Listed below are the maximum shift of a host atom and defect formation energy of 14 point defects in crystals that contain silicon. All values were calculated with PBEsol in Quantum ESPRESSO.

| crystal | crystal structure | defect | max. shift of a host atom (Å) | defect formation energy (eV) |
|---|---|---|---|---|
| Pt2SiGe | P4mm | Ge-on-Pt antisite (next to 4 Ge and 2 Si), cell of 32 atoms | 0.108 | 3.507 |
| Si3Ge3N8 | P-6 | Si-on-N antisite (next to 3 Si), cell of 28 atoms | 0.408 | 7.320 |
| SiGe5N8 | I-4 | N vacancy (next to 3 Ge), cell of 27 atoms | 0.206 | 2.607 |
| Si3Ge | R-3m | Ge vacancy, cell of 31 atoms | 0.094 | 3.306 |
| WMo2Si6 | C222 | W vacancy, cell of 35 atoms | 0.129 | 2.689 |
| Si2Ge3Sn | Cm | Sn-on-Si antisite (next to 2 Ge, 1 Si and 1 Sn), cell of 36 atoms | 0.173 | 0.229 |
| BaSi2 | P6/mmm | Ba vacancy, cell of 35 atoms | 0.058 | 3.090 |
| SiC | P6_3mc | C-on-Si antisite (site 1 of 3), cell of 48 atoms | 0.227 | 3.269 |
| Si5GeN8 | Pm | N vacancy (site 5 of 8), cell of 27 atoms | 0.079 | 5.611 |
| Si5GeSn2 | Pmm2 | Ge-on-Si antisite (next to 1 Ge, 2 Si and 1 Sn), cell of 32 atoms | 0.041 | -0.061 |
| ScAuSi | P-6m2 | Sc vacancy (site 2 of 2), cell of 23 atoms | 0.113 | 2.917 |
| Co4Si3Ge | R3 | H interstitial, cell of 33 atoms | 0.079 | 0.569 |
| Si3Ge4 | R3m | Ge vacancy (site 6 of 8), cell of 41 atoms | 2.161 | 2.203 |
| Ba3SrSi8 | R32 | Ba interstitial, cell of 25 atoms | 1.455 | 3.520 |

The maximum shift of a host atom ranges from 0.041 Å for the Ge-on-Si antisite in Si5GeSn2 to 2.161 Å for the Ge vacancy in Si3Ge4. The defect formation energy and the maximum shift of a host atom show no clear relation in this table. For the Ge-on-Pt antisite in Pt2SiGe and the Ba interstitial in Ba3SrSi8, the defect formation energy is almost the same (3.507 eV, 3.520 eV), while the maximum shift of a host atom differs clearly (0.108 Å, 1.455 Å). The defects considered are neutral, and the pure elements serve as the reservoirs for exchanged atoms.